Using WC in SIESTA, the effective hole mass, effective electron mass and band gap were calculated for 9 crystals that contain cadmium, and the results are tabulated below. Before the calculations, the structures were relaxed using PBE. The mean atomic mass is not a calculated result but follows from the formula.

| crystal | hole mass (mₑ) | electron mass (mₑ) | band gap (eV) | mean atomic mass (u) |
|---|---|---|---|---|
| Zn2CdSeS2 (P3m1) | 0.3 | 0.1 | 0.569 | 64.38 |
| Mg2ZnCdO4 (P4mm) | 0.7 | 0.2 | 0.454 | 36.30 |
| Cd4PbSe5 (Imm2) | 1.8 | 0.7 | 1.179 | 105.17 |
| CaCdC2O6 (R-3) | 2.1 | 0.8 | 3.260 | 27.25 |
| CrAlCdS4 (Imma) | 1.0 | 0.4 | 1.024 | 45.66 |
| MgZnCd2Se4 (I-4) | 0.3 | 0.1 | 1.116 | 78.80 |
| CrAl3Cd2S8 (R-3m) | 1.2 | 0.6 | 1.319 | 43.87 |
| MgCd2Te2Se (P3m1) | 0.2 | 0.1 | 0.786 | 97.22 |
| MgZn2CdO4 (P3m1) | 0.5 | 0.1 | 0.490 | 41.43 |

Of the entries, 4 contain zinc. Their mean effective electron mass is 0.1 mₑ, compared with 0.5 mₑ for the others. The effective hole mass and the effective electron mass broadly move together: crystals with a larger effective hole mass generally have a larger effective electron mass.